## Volume per atom, density of states near the Fermi level and density of crystals of four elements

Listed here are 9 crystals of four elements with their volume per atom, density of states near the Fermi level and density, as calculated with LDA in VASP. The mean atomic mass in the table is not a result of the calculations. It follows directly from the formula.

```
crystal             mean atomic mass (u)  volume per atom (Å³)  DOS within 0.2 eV of the Fermi level (states/eV per atom)  density (g/cm³)
Ga3Au2Ir2Si3 (Pm)                 107.18                  15.9                                                       0.23           11.216
Cu3Ag2AuSn2 (Pm)                  105.10                  15.6                                                       0.27           11.154
HfVW2N2 (P4mm)                    104.19                  11.7                                                       0.43           14.786
Li2Zn4PdPt (R-3m)                  72.11                  13.1                                                       0.30            9.132
Nb3Co3Si2Ge (P-6)                  64.92                  13.1                                                       0.89            8.243
NbMoSiC (Pmm2)                     57.24                  13.2                                                       0.46            7.226
ZnCo6GeC2 (P4/mmm)                 51.56                   9.8                                                       0.58            8.736
BaSrNb2O6 (P4/mmm)                 50.68                  13.0                                                       0.24            6.471
Mg2SnPF3 (P4/mmm)                  36.47                  16.9                                                       0.12            3.576
```

Of the crystals listed, HfVW2N2 has the highest density, 14.786 g/cm³, and Mg2SnPF3 the lowest, 3.576 g/cm³. Where one crystal has a higher density than another, its mean atomic mass is usually higher too. HfVW2N2 has a higher density than Ga3Au2Ir2Si3 (14.786 g/cm³ against 11.216 g/cm³), yet its mean atomic mass is lower: 104.19 u against 107.18 u. Density is mean atomic mass over volume per atom. The volume per atom of Ga3Au2Ir2Si3 is 15.9 Å³, that of HfVW2N2 is 11.7 Å³, and this difference more than makes up for the heavier atoms of Ga3Au2Ir2Si3.